**Values of band gaps in a set of crystals of three elements**

For 10 crystals of three elements, the band gaps were calculated with LDA using the unnamed plane-wave code, and the results are collected below. The mean atomic mass is taken from the formulas. It is not an output of the calculations.

```
crystal       structure  mean atomic mass (u)  band gap (eV)
LiNbO3           P2_1/c                  29.6           3.41
MgGeN2           Pna2_1                  31.2           3.00
CaTiO3           I4/mcm                  27.2           2.39
SrTiO3           I4/mcm                  36.7           2.01
LiInTe2    chalcopyrite                  94.2           1.40
BaRh2As2         I4/mmm                  98.6           0.00
ScCo3B2          P6/mmm                  40.6           0.00
LaPt4Ge12          Im-3                 105.3           0.00
La2InNi2         P4/mbm                 102.0           0.00
ScPdGe            P-62m                  74.7           0.00
```

Across the table, a higher mean atomic mass generally occurs with a smaller band gap. Compared with ScCo3B2, LiInTe2 has a higher mean atomic mass (94.2 u versus 40.6 u) and yet a larger band gap (1.40 eV versus 0.00 eV).